Table of formation energy and volume per atom: crystals that contain barium

Calculated with PBEsol in SIESTA, the formation energy and volume per atom of 9 crystals that contain barium are listed here.

| crystal | structure | formation energy (eV/atom) | volume per atom (Å³) |
|---|---|---|---|
| BaSb2 | P2_1/m | -0.8145 | 34.16 |
| Ba2ZnWO6 | Fm-3m | -2.6953 | 13.31 |
| BaSb2 | P6/mmm | -0.7032 | 35.15 |
| Ba2YNbO6 | Fm-3m | -3.3431 | 14.90 |
| BaZnO2 | P3_121 | -2.2264 | 16.58 |
| Ba3Bi2O6 | I4/mmm | -2.1431 | 19.27 |
| Ba2TiTaO6 | Fm-3m | -3.3913 | 13.07 |
| BaZr2SnO6 | P4/mmm | -3.0046 | 14.41 |
| RbBa2PCl2 | P-6m2 | -1.8734 | 34.34 |

Where the formation energy is higher, the volume per atom is mostly larger too. Ba2ZnWO6 and Ba2YNbO6 go against this tendency. The formation energy of Ba2ZnWO6 is -2.6953 eV/atom and that of Ba2YNbO6 is -3.3431 eV/atom, but the volume per atom of Ba2ZnWO6, 13.31 Å³, is smaller than that of Ba2YNbO6, 14.90 Å³. The formation energy averages -2.8006 eV/atom among the 6 crystals that contain oxygen and -1.1304 eV/atom among the rest. The formation energy is highest for BaSb2 (P6/mmm) and lowest for Ba2TiTaO6.